### A table of formation energy, mean nearest-neighbour distance and density for crystals that contain indium

The formation energy, mean nearest-neighbour distance and density shown below were not measured but calculated, with PBEsol in VASP, for 10 crystals that contain indium. One column needs no calculation at all: the mean atomic mass comes straight from the formula of each crystal.

```
crystal            formation energy (eV/atom)  mean atomic mass (u)  mean nearest-neighbour distance (Å)  density (g/cm³)
In2Cu2TeS3 (C2)                         -0.42                 72.56                                 2.37             5.30
InBSb2 (C222)                            0.51                 92.29                                 2.57             7.02
In2O3 (P-3m1)                           -1.53                 55.53                                 2.16             7.46
MgIn2Sb (Cm)                            -0.07                 93.93                                 2.95             6.13
Al2In2PN3 (Pm)                          -0.36                 44.57                                 2.06             4.96
Ca3In2Bi4 (Pnnm)                        -0.54                131.75                                 3.05             6.92
AlGaIn3As2P3 (Pm)                       -0.26                 68.39                                 2.47             4.68
GaIn3S4 (I422)                          -0.40                 67.80                                 2.67             4.89
InBi (CsCl type)                         0.04                161.90                                 3.31             9.61
In4BiSb3 (Pmm2)                         -0.04                129.19                                 2.84             6.05
```

If we sort the table by mean nearest-neighbour distance, InBi comes out on top with 3.31 Å, and Al2In2PN3 sits at the bottom with 2.06 Å. As a rule of thumb for this table, a higher mean atomic mass mostly comes with a larger mean nearest-neighbour distance, even if not every pair of crystals follows it. The comparison of In2Cu2TeS3 with GaIn3S4 goes against the trend. Although In2Cu2TeS3 has the higher mean atomic mass of the two, 72.56 u rather than 67.80 u, its mean nearest-neighbour distance is smaller: 2.37 Å against 2.67 Å.